In the table that follows, 12 crystals that contain tin are listed together with their minimum direct gaps, as calculated with HSE06@PBE in GPAW 26.7.0. Relaxation of the crystal structures had been carried out with PBE before the present calculations were made. The mean atomic mass is included for comparison. It is obtained from the formula rather than from the calculations.

| crystal | structure | minimum direct gap (eV) | mean atomic mass (u) |
|---|---|---|---|
| ZrSn2PbO6 | P4/mmm | 2.5 | 63.2 |
| Hf3SnO8 | Cmmm | 4.5 | 65.2 |
| NbGaSn2O6 | P4/mmm | 2.4 | 49.6 |
| MgSnP2 | I-42d | 1.9 | 51.2 |
| HfSnPb2O6 | R3m | 4.5 | 80.8 |
| Si3SnO8 | Cmmm | 5.0 | 27.6 |
| KTlSnF6 | P3m1 | 6.2 | 52.9 |
| Si4Ge5Sn | Cm | 1.1 | 59.4 |
| CdSnF6 | R-3 | 5.9 | 43.1 |
| Pt2Sn2SeS7 | Cm | 1.8 | 77.6 |
| GeSn3O8 | Cmmm | 2.3 | 46.4 |
| HfSnO4 | P-4m2 | 3.4 | 60.2 |

Of all entries, the minimum direct gap of KTlSnF6 is the largest, with 6.2 eV. The minimum direct gap of Si4Ge5Sn is the smallest, with 1.1 eV. The minimum direct gap and the mean atomic mass do not appear to be related in any clear way for the crystals listed here.